Listed are 12 aluminium-doped crystals with their distance to the site's neighbours and substitution energy, all calculated with PET-MAD-S 1.6 as implemented in UPET 0.3.1.

```
crystal    crystal structure                             defect  mean distance to neighbours (Å)  substitution energy (eV)
ScInN2                  R-3m         Al-doped, cell of 28 atoms                            2.143                       2.4
SiC                   P6_3mc         Al-doped, cell of 48 atoms                            1.960                       1.1
ZrTiSi2               Pmn2_1         Al-doped, cell of 32 atoms                            2.691                       0.8
BeSnAs2                  R3m         Al-doped, cell of 28 atoms                            2.447                      −0.8
Ti3Ga               P6_3/mmc         Al-doped, cell of 24 atoms                            2.838                       0.2
MgO                 wurtzite         Al-doped, cell of 36 atoms                            1.804                       0.1
Hf2SnC              P6_3/mmc         Al-doped, cell of 32 atoms                            3.179                       0.1
Sc2GaInO6                 R3         Al-doped, cell of 40 atoms                            1.962                      −2.9
PdIrGe                P4/nmm         Al-doped, cell of 24 atoms                            2.479                      −0.6
GaGeSbTe4                  –  Al-doped, sheet, cell of 28 atoms                            2.734                      −0.9
SiGe                      Pm         Al-doped, cell of 24 atoms                            2.421                       0.5
MgGa3               P6_3/mmc         Al-doped, cell of 24 atoms                            2.889                       0.7
```

Among these crystals, the largest distance to the site's neighbours belongs to Al-doped Hf2SnC and the smallest distance to the site's neighbours to Al-doped MgO. No clear link between distance to the site's neighbours and substitution energy appears among these crystals. The distance to the site's neighbours barely separates Al-doped SiC (1.960 Å) from Al-doped Sc2GaInO6 (1.962 Å). The substitution energy does: 1.1 eV against −2.9 eV.

Defect energies are given for neutral defects, with atoms exchanged with the pure elements.